We calculated the band gap, volume per atom and formation energy of 10 crystals that contain oxygen with PBEsol, using VASP 6.6.1, and collect the results here. The column with the mean atomic mass needs no calculation, since it follows from the formula.

| crystal | band gap (eV) | volume per atom (Å³) | formation energy (eV/atom) | mean atomic mass (u) |
|---|---|---|---|---|
| Ge3PbO8 (Cmmm) | 0.274 | 10.5 | -1.50 | 46.1 |
| TiO2 (Pa-3) | 1.424 | 9.5 | -2.95 | 26.6 |
| KNaLa2Sn4O12 (I4/mmm) | 1.531 | 13.3 | -2.21 | 50.3 |
| CdTiO3 (Imma) | 1.959 | 11.0 | -2.33 | 41.7 |
| La5YTa2O14 (C2/m) | 3.269 | 14.4 | -3.45 | 62.2 |
| Na2SnPbO4 (P-6m2) | 0.000 | 15.9 | -1.38 | 54.5 |
| Ba2TaRuO6 (P4/mmm) | 0.000 | 13.2 | -2.53 | 65.3 |
| LaScZnO4 (I4mm) | 0.407 | 12.5 | -2.64 | 44.7 |
| BaCa2PbO (P4/mmm) | 0.000 | 26.0 | -1.47 | 88.1 |
| TaNbAl2O8 (Imm2) | 2.262 | 10.3 | -2.94 | 38.0 |

The 3 crystals that contain lead have a mean band gap of 0.091 eV, and the others one of 1.550 eV. The formation energy and the band gap tend to move in opposite directions, so a higher formation energy usually comes with a smaller band gap. One exception is Ge3PbO8, with a formation energy of -1.50 eV/atom and a band gap of 0.274 eV, compared with Ba2TaRuO6, with a formation energy of -2.53 eV/atom and a band gap of 0.000 eV. Its formation energy is higher, but its band gap is larger. Calculations of this kind do not show whether all of these crystals can be made. Some of them exist only on paper.